Table of volume per atom and maximum zone-centre phonon frequency without LO shift for crystals that contain antimony

Listed below are the volume per atom and maximum zone-centre phonon frequency without LO shift of 17 crystals that contain antimony. The numbers come from calculations with SevenNet-l3i5 as the method and SevenNet as the code. Unlike the other columns, the mean atomic mass needs no calculation. It is fixed by the chemical formula.

```
crystal             volume per atom (Å³)  max. phonon at Γ, no LO shift (cm⁻¹)  mean atomic mass (u)
AlIn4Sb5 (R3m)                    35.266                                255.49                   110
Li3SbTe3S (R3m)                   34.631                                377.61                    70
Al2InSb3 (I-4m2)                  32.291                                276.72                    89
AlGaInSb3 (P3m1)                  32.272                                260.61                    96
Al2Sb4As3P3 (P3m1)                29.858                                429.47                    72
GaIn3Sb2P2 (R3m)                  29.819                                312.09                    90
AlInSbP (Pmm2)                    28.072                                364.92                    74
Al2GaSb2As (Cm)                   27.996                                324.96                    74
Au2PbSbP (Amm2)                   26.493                                356.76                   151
Ag3Bi2SbS6 (P-3m1)                22.284                                249.08                    88
Li2NbSbS6 (R3)                    20.149                                367.97                    42
YCd4SbO4 (P4/mmm)                 18.655                                419.57                    72
NiCu2Ag3Sb2 (R3m)                 17.314                                161.51                    94
CoRuSi2Sb2 (R3m)                  17.285                                288.40                    77
Cu8Sb3As (P4mm)                   15.980                                194.27                    79
Ni9Sn2Sb (I4/mmm)                 12.962                                234.53                    74
AlAgSb4O12 (P2/m)                 12.353                                666.53                    45
```

No crystal here exceeds AlAgSb4O12 in maximum zone-centre phonon frequency without LO shift, which reaches 666.53 cm⁻¹, and none falls below NiCu2Ag3Sb2, which comes to 161.51 cm⁻¹. The maximum zone-centre phonon frequency without LO shift and the mean atomic mass move mostly in opposite directions: a higher maximum zone-centre phonon frequency without LO shift usually goes with a lower mean atomic mass. Compare Au2PbSbP with Ni9Sn2Sb: although Au2PbSbP has the higher maximum zone-centre phonon frequency without LO shift, 356.76 cm⁻¹ as opposed to 234.53 cm⁻¹, its mean atomic mass (151 u) is higher than that of Ni9Sn2Sb (74 u).